Results for crystals of the CdI2 type: shear modulus, lattice parameter c and elastic constant C12

The table lists 8 crystals of the CdI2 type with their shear modulus, lattice parameter c and elastic constant C12. We calculated these values with PET-OMAD-S, using UPET.

| crystal | shear modulus (GPa) | c (Å) | C12 (GPa) |
|---|---|---|---|
| V2B | 55.4 | 4.5018 | 113.6 |
| Nb2Mo | 47.9 | 2.8302 | 141.8 |
| BaSi2 | 33.7 | 5.2228 | 36.1 |
| SrSi2 | 31.2 | 5.0020 | 48.7 |
| LiAg2 | 29.9 | 6.8320 | 58.8 |
| CaSi2 | 26.8 | 4.7773 | 59.5 |
| BaPb2 | 13.7 | 5.1182 | 22.8 |
| SrPb2 | 12.0 | 4.9393 | 31.4 |

In most cases, the crystals with a higher elastic constant C12 also have a higher shear modulus. An exception appears for CaSi2 and BaSi2. Their elastic constants C12 are 59.5 GPa and 36.1 GPa, so the elastic constant C12 of CaSi2 is higher. Their shear moduli are 26.8 GPa and 33.7 GPa, so the shear modulus of CaSi2 is lower. Among these crystals, the elastic constant C12 is highest for Nb2Mo (141.8 GPa). It is lowest for BaPb2 (22.8 GPa).